Bulk modulus and Poisson's ratio of crystals that contain vanadium

The following table covers 8 crystals that contain vanadium. Their bulk modulus and Poisson's ratio are not measured values but results of SevenNet-0 calculations that I carried out with SevenNet. I obtained the mean atomic mass from the formula, not from the calculations.

```
crystal,structure,bulk modulus (GPa),mean atomic mass (u),Poisson's ratio
Zr2Ti2VN5,R-3m,224.18,39.92,0.314
TiVSi4,F222,167.50,35.19,0.342
ZrVN2,P-6m2,270.52,42.55,0.349
VZn3,Cu3Au type,119.42,61.77,0.354
Na2V3MnO8,R3,94.84,27.27,0.355
Ta2V2Si4AsP3,I4mm,166.31,62.00,0.392
NbV5Pt2,P-4m2,249.74,92.22,0.401
Nb2V3Mo,R-3m,196.12,72.43,0.409
```

Among these crystals, the Poisson's ratio reaches its maximum of 0.409 for Nb2V3Mo and its minimum of 0.314 for Zr2Ti2VN5. A higher Poisson's ratio usually goes together with a higher mean atomic mass in this table. Na2V3MnO8 does not fit this tendency: its Poisson's ratio is higher than that of Zr2Ti2VN5 (0.355 against 0.314), yet its mean atomic mass is lower (27.27 u against 39.92 u). These calculations say nothing about whether every crystal listed can be made, and some exist only on paper.